### Calculated surface energy, electron affinity, ionisation energy and mean nearest-neighbour distance, films that contain copper

For 7 films that contain copper, the surface energy, electron affinity, ionisation energy and mean nearest-neighbour distance were calculated with WC in SIESTA and collected in the table below.

```
crystal            crystal structure    film  surface energy (J/m²)  electron affinity (eV)  ionisation energy (eV)  mean nearest-neighbour distance (Å)
SrCuSb(11-20)               P6_3/mmc   8.9 Å                    1.0                    2.54                    3.50                               2.7546
Cu2SnTe3(010)                   Imm2   6.4 Å                    0.4                    4.59                    4.62                               2.5738
TlCuSe2(110)                   I-42d   6.2 Å                    0.4                    4.82                    5.14                               2.4412
GaCuSe2(110)                   I-42d  11.9 Å                    0.5                    4.16                    5.15                               2.3995
CuInS2(110)                    I-42d   3.9 Å                    0.5                    4.05                    5.39                               2.3101
ZnCu2GeSe2S2(010)             Pmn2_1  13.2 Å                    0.2                    4.44                    5.10                               2.2950
LiCuO2(100)                     C2/m   5.0 Å                    0.4                    5.84                    6.08                               1.9032
```

At the two ends of the range of ionisation energy stood LiCuO2(100) with 6.08 eV and SrCuSb(11-20) with 3.50 eV. In most pairs of crystals, the one with the higher ionisation energy had the smaller mean nearest-neighbour distance. An example that did not follow was GaCuSe2(110) against ZnCu2GeSe2S2(010). The ionisation energy was 5.15 eV for GaCuSe2(110) and 5.10 eV for ZnCu2GeSe2S2(010), yet the mean nearest-neighbour distance of GaCuSe2(110) (2.3995 Å) was larger than that of ZnCu2GeSe2S2(010) (2.2950 Å).